We calculate the band gaps of 16 crystals of three elements with HSE06, using VASP, and collect the results below. The crystal structures come from an earlier relaxation with PBEsol. The formula alone sets the mean atomic mass, so this column is not a calculated result.

| crystal | structure | band gap (eV) | mean atomic mass (u) |
|---|---|---|---|
| ScAlO3 | R3 | 6.3 | 24 |
| TiGe2O6 | C2/c | 4.9 | 32 |
| HfTiO4 | P2/c | 4.5 | 48 |
| Nb2Pb3O8 | C2 | 4.1 | 72 |
| BaTiO3 | P6_3/mmc | 3.3 | 47 |
| KAgO | I4/mmm | 3.0 | 54 |
| AlGa2P3 | P3m1 | 2.3 | 43 |
| K2PdAs2 | Cmcm | 1.6 | 67 |
| Zn5TeS4 | R3m | 1.2 | 58 |
| LaCuO3 | cubic perovskite | 0.0 | 50 |
| Sc2BiSb | P4/mmm | 0.0 | 105 |
| In4Te3S | Pm | 0.0 | 109 |
| Cs2WCl6 | Fm-3m | 0.0 | 74 |
| CsHfSb | P4/nmm | 0.0 | 144 |
| Hg2TeS | P3m1 | 0.0 | 140 |
| Si9Ge2C | P3m1 | 0.0 | 34 |

- Averaged over the 7 crystals that contain oxygen, the band gap is 3.7 eV. The other crystals average 0.6 eV.
- Crystals with a higher mean atomic mass mostly have a smaller band gap.
- Compare Nb2Pb3O8 and Si9Ge2C. The mean atomic mass of Nb2Pb3O8 is higher, 72 u against 34 u, yet its band gap of 4.1 eV is larger than the 0.0 eV of Si9Ge2C.